**Results for mean nearest-neighbour distance and surface energy of films that contain phosphorus**

The table below lists the mean nearest-neighbour distance and surface energy of 16 films that contain phosphorus. All values were calculated with PET-MAD-S 1.6 using UPET 0.3.1.

```
crystal           crystal structure    film  mean nearest-neighbour distance (Å)  surface energy (J/m²)
Nb2BP(11-20)               P6_3/mmc   8.4 Å                               2.2946                   3.02
TaNbP2(100)                    Imm2   5.0 Å                               2.4589                   2.82
MoP(11-20)                 P6_3/mmc   6.4 Å                               2.3809                   2.22
LaRu2P2(101)                 I4/mmm   3.8 Å                               2.4338                   1.68
CrP2(100)                      C2/m  10.6 Å                               2.2979                   1.54
MoP2(010)                    Cmc2_1  11.2 Å                               2.2690                   1.37
ZrP2(010)                      Pnma   7.0 Å                               2.4341                   1.32
Al2GaAsP2(010)                 Imm2   5.9 Å                               2.3583                   1.07
BaRh2AsP(100)                  I4mm   7.9 Å                               2.5272                   0.97
AlP(10-10)                 wurtzite   6.7 Å                               2.2927                   0.86
BaCaGa4P4(11-20)              P-3m1   5.9 Å                               2.4502                   0.86
ZnSiP2(11-20)                   R3m   7.6 Å                               2.2217                   0.73
InBAsP(100)                  Pmn2_1   7.4 Å                               2.1088                   0.68
AlIn2As2P(010)                   Cm   4.1 Å                               2.4168                   0.58
Na3P(0001)                 P6_3/mmc  17.5 Å                               2.8788                   0.38
NaPF6(001)                    Fm-3m  11.7 Å                               1.6893                   0.16
```

The values of the surface energy are scattered without apparent order when they are set against the mean nearest-neighbour distance. The highest surface energy in the table is found for Nb2BP(11-20) (3.02 J/m²), and the lowest surface energy for NaPF6(001) (0.16 J/m²). For MoP(11-20) and AlIn2As2P(010) the mean nearest-neighbour distance is practically the same, 2.3809 Å against 2.4168 Å. The surface energy, however, is 2.22 J/m² in the one case and 0.58 J/m² in the other.